Listed here are 10 crystals that contain hafnium with their effective hole mass and density. All values were calculated with PBEsol in the unnamed code.

```
crystal         structure  hole mass (mₑ)  density (g/cm³)
Zr2HfSi3O12            P2             2.4              3.8
HfSi3C4              P3m1             0.4              5.6
ZrHfS4                 Pc             0.4              5.7
HfWO5              Pmc2_1             2.7              6.1
HfS2               Pca2_1             0.3              7.0
Zr3HfO8              R-3m             0.7              7.4
Hf3SiGe2Sn2O16       Pmm2             1.9              7.5
Hf2SiGeO8            Imm2             1.8              7.7
BaSrHf2O6            Amm2             0.9              8.0
ZrHf3O8              P2/m             2.1              8.3
```

The effective hole mass and the density show no clear relation in this table. At 8.3 g/cm³, the density of ZrHf3O8 is the highest in the table, while Zr2HfSi3O12 has the lowest, 3.8 g/cm³.

Some of these crystals exist only on paper, and calculations like these cannot tell which of them can be made.